### Elemental crystals: density and volume per atom

Here the density and volume per atom of 17 elemental crystals are shown. Each value was calculated in LAMMPS, with MEAM as the method.

| crystal | structure | density (g/cm³) | volume per atom (Å³) |
|---|---|---|---|
| Co | P6_3/mmc | 8.9 | 11.051 |
| Co | bcc | 8.8 | 11.068 |
| Co | Fd-3m | 8.5 | 11.489 |
| Cu | I4/mmm | 9.0 | 11.675 |
| Cu | fcc | 8.9 | 11.793 |
| Fe | Fd-3m | 7.5 | 12.333 |
| Rh | R-3m | 12.4 | 13.727 |
| Pd | R-3m | 12.0 | 14.723 |
| Pt | P6_3/mmc | 21.5 | 15.039 |
| Al | P6_3/mmc | 2.7 | 16.600 |
| Ti | R-3m | 4.5 | 17.621 |
| Ti | fcc | 4.5 | 17.650 |
| Si | I4/mmm | 2.2 | 20.848 |
| Li | fcc | 0.5 | 21.254 |
| Zr | P6/mmm | 6.5 | 23.381 |
| Y | R-3m | 4.4 | 33.291 |
| Ca | fcc | 1.5 | 43.447 |

It can be seen that volume per atom and density mostly run in opposite directions: the crystals with a larger volume per atom usually have a lower density. The trend does not hold everywhere. Compared with Co (bcc), Pt has a larger volume per atom (15.039 Å³ against 11.068 Å³), but its density is higher (21.5 g/cm³ against 8.8 g/cm³). A larger volume per atom is found for Pt than for Co (bcc), and still Pt has the higher density. The heavier atoms account for this: an average of 195.08 u in Pt, against 58.93 u in Co (bcc). For Ca, the volume per atom is largest in the table, at 43.447 Å³. For Co (P6_3/mmc), it is smallest, at 11.051 Å³. A mean volume per atom of 11.203 Å³ is found for the 3 crystals that contain cobalt, and one of 19.527 Å³ for all the others.